**Electron affinity, minimum direct gap and ionisation energy of films that contain nitrogen: Calculated Values**

This table covers 10 films that contain nitrogen. Their electron affinity, minimum direct gap and ionisation energy come from HSE06@PBE calculations run in GPAW. All calculations use structures previously relaxed with r2SCAN.

\begin{tabular}{lrrrrr}
\hline
crystal & crystal structure & film & electron affinity (eV) & minimum direct gap (eV) & ionisation energy (eV) \\
\hline
AlGa5N6(10-10) & P31m & 14.3 Å & 3.4 & 3.347 & 6.8 \\
KCSN(010) & Pbcm & 9.9 Å & 1.3 & 5.306 & 6.7 \\
Ga5P4N(100) & Imm2 & 3.7 Å & 3.4 & 3.018 & 6.4 \\
GaBN2(11-20) & P3m1 & 7.2 Å & 2.8 & 3.294 & 6.1 \\
AlBPN(11-20) & P3m1 & 6.3 Å & 3.0 & 2.772 & 5.8 \\
Hf2N2O(101) & I4/mmm & 11.2 Å & 2.2 & 3.972 & 5.7 \\
NaTaN2(11-20) & R-3m & 6.2 Å & 1.9 & 2.673 & 4.6 \\
YN(001) & rock salt & 14.6 Å & 2.6 & 1.327 & 3.9 \\
Ca2BrN(11-20) & R-3m & 5.5 Å & 2.1 & 1.502 & 3.5 \\
Li4HN(001) & I4\_1/a & 12.3 Å & 1.3 & 2.123 & 3.2 \\
\hline
\end{tabular}

In most pairs, the crystal with the larger minimum direct gap also has the higher ionisation energy. Hf2N2O(101) and Ga5P4N(100) run against this tendency: Hf2N2O(101) has the larger minimum direct gap (3.972 eV against 3.018 eV), yet its ionisation energy is lower, 5.7 eV against 6.4 eV.